Calculated lattice parameter a and minimum direct gap for crystals of space group P-4m2 that contain phosphorus

We calculated lattice parameter a and minimum direct gap for 7 crystals of space group P-4m2 that contain phosphorus. The method was rev-vdW-DF2 and the program was CP2K. The results are collected in the table below.

| crystal | a (Å) | minimum direct gap (eV) |
|---|---|---|
| GaAlP2 | 3.8908 | 1.8 |
| Al2AsP | 3.9638 | 1.5 |
| Ga2AsP | 3.9756 | 0.7 |
| Al2Ga2As3P | 4.0231 | 1.0 |
| AlInP2 | 4.0370 | 1.5 |
| GaInP2 | 4.0392 | 0.6 |
| Al2SbP | 4.1378 | 0.7 |

For the lattice parameter a, the two ends of the range are Al2SbP and GaAlP2. Al2SbP sits at the top with 4.1378 Å, and GaAlP2 sits at the bottom with 3.8908 Å. Most crystals with a larger lattice parameter a have a smaller minimum direct gap. This is a tendency, not a strict rule. The tendency does not hold everywhere. Take AlInP2 and Ga2AsP. The lattice parameter a of AlInP2 is 4.0370 Å and that of Ga2AsP is 3.9756 Å, so AlInP2 has the larger lattice parameter a. Even so, the minimum direct gap of AlInP2 is larger than that of Ga2AsP, 1.5 eV compared with 0.7 eV. A useful pair is AlInP2 and GaInP2. Their lattice parameter a is almost equal (4.0370 Å and 4.0392 Å), but the minimum direct gap is 1.5 eV for AlInP2 and 0.6 eV for GaInP2.